# Crystals of space group P2_1/m that contain nitrogen: band gaps

The table holds 8 crystals of space group P2_1/m that contain nitrogen. It lists their band gaps. GPAW 26.7.0 was used to compute these with PBE. A separate relaxation with PBEsol gave the crystal structures. Unlike the other values, the mean atomic mass is not computed. It comes from the formula alone.

```
crystal,mean atomic mass (u),band gap (eV)
Zr2TiN3,45.4,0.0
HfSiGeN4,47.9,2.2
Si2GeN4,26.4,3.7
TaWMo2N2,97.5,0.0
HfSi2N4,41.5,2.3
Ge2SiN4,32.8,2.9
Hf2GeN4,69.4,1.5
Si2PbN4,45.6,1.0
```

5 crystals contain silicon. Their mean band gap is 2.4 eV. The mean for the others is 0.5 eV. Crystals with a higher mean atomic mass mostly have a smaller band gap. This is a tendency, not a strict rule. An exception: Hf2GeN4 has a mean atomic mass of 69.4 u, above the 45.4 u of Zr2TiN3. Its band gap, 1.5 eV, is larger than the 0.0 eV of Zr2TiN3.